## Crystals that contain indium: band gaps

For this report, 7 crystals that contain indium were studied. Their band gaps, as calculated with PBE0@PBE in GPAW, are shown in the table. The crystal structures used here had been relaxed beforehand with a different method, PBE. It should be said that the mean atomic mass is taken from the formula and not from the calculations.

```
crystal          band gap (eV)  mean atomic mass (u)
ZnAlInO4 (R3m)            4.32                 38.74
YAl2InN4 (Pm)             2.90                 39.21
Ga3InO6 (R3)              4.16                 42.00
InAlN2 (I-42d)            2.97                 42.45
AlGa3In4N8 (Pm)           2.04                 50.47
AlInP2 (R3m)              2.68                 50.94
In2CdSe4 (I-4)            2.31                 93.99
```

- The band gap ranges from 2.04 eV for AlGa3In4N8 up to 4.32 eV for ZnAlInO4.
- As a rough trend, the mean atomic mass is lower for crystals whose band gap is larger.
- An exception is Ga3InO6: its band gap is larger than that of YAl2InN4 (4.16 eV against 2.90 eV), yet its mean atomic mass is higher (42.00 u against 39.21 u).

Calculations like these do not show whether all of these crystals can actually be made, and some of them exist only on paper.